**Calculated density of states near the Fermi level and work function of films that contain palladium**

Listed below are the density of states near the Fermi level and work function of 7 films that contain palladium, as calculated in VASP 6.6.1 with PBE. The calculations were performed on crystal structures that had first been relaxed with LDA.

```
crystal          crystal structure                    film  DOS within 0.2 eV of the Fermi level (states/eV per atom)  work function (eV)
Pd2Pt4Ge3(010)                Amm2                   5.8 Å                                                       0.50                 5.0
Ni4PdSi2Ge(100)                  –  9 Å, Pd at the surface                                                       0.49                 4.8
NiPd(11-20)                   R-3m                   7.9 Å                                                       1.55                 4.7
ZnPd(11-20)                   R-3m                   8.5 Å                                                       0.35                 4.5
MnPdGe(10-10)                P-62m                  16.0 Å                                                       0.41                 4.4
Ag2PdSn(100)                  Pmmn                   4.6 Å                                                       0.54                 4.3
NiPdGe2(010)                Pmc2_1                   5.9 Å                                                       0.54                 4.2
```

The density of states near the Fermi level ranges from 0.35 states/eV per atom for ZnPd(11-20) to 1.55 states/eV per atom for NiPd(11-20). For the crystals considered here, the work function and the density of states near the Fermi level vary largely independently of each other. The mean density of states near the Fermi level is 0.86 states/eV per atom for the 3 crystals that contain nickel and 0.45 states/eV per atom for those that do not.